Listed below are 11 germanium-doped crystals with their change in volume per atom, distance to the site's neighbours and substitution energy, all calculated in VASP 6.6.1 with PBEsol.

```
crystal   crystal structure                      defect  change in volume (%)  mean distance to neighbours (Å)  substitution energy (eV)
Ba3SrSi8               C2/m  Ge-doped, cell of 36 atoms                  0.47                             2.48                     −0.12
Si5Sn                  Fmm2  Ge-doped, cell of 36 atoms                  0.32                             2.42                     −0.01
Hf2SiAs3              P-4m2  Ge-doped, cell of 24 atoms                 −0.20                             2.67                      0.20
TaNbAl6                C2/m  Ge-doped, cell of 24 atoms                 −0.22                             2.82                      0.57
Ti3AlCo4              Im-3m  Ge-doped, cell of 32 atoms                  0.08                             2.50                      0.58
InAlSb2               P-4m2  Ge-doped, cell of 32 atoms                 −1.37                             2.55                      0.64
Sr3P4                  Fdd2  Ge-doped, cell of 28 atoms                  1.22                             2.37                      1.12
CrAlB3                   Cm  Ge-doped, cell of 30 atoms                  4.16                             2.05                      1.59
Al4C3                  R-3m  Ge-doped, cell of 28 atoms                  0.04                             2.00                      2.15
GaAl3N4                P3m1  Ge-doped, cell of 32 atoms                  1.07                             1.95                      2.65
HfTiN2                 Pmmn  Ge-doped, cell of 32 atoms                  1.17                             2.18                      5.43
```

Of the crystals listed, Ge-doped TaNbAl6 has the largest distance to the site's neighbours, at 2.82 Å, and Ge-doped GaAl3N4 the smallest, at 1.95 Å. Crystals with a larger distance to the site's neighbours tend to have a lower substitution energy, though not in every case. Ge-doped TaNbAl6 runs against this: its distance to the site's neighbours is larger than that of Ge-doped Ba3SrSi8 (2.82 Å against 2.48 Å), yet its substitution energy is higher (0.57 eV against −0.12 eV). All defects are treated as neutral. Their energies refer to atoms exchanged with the pure elements.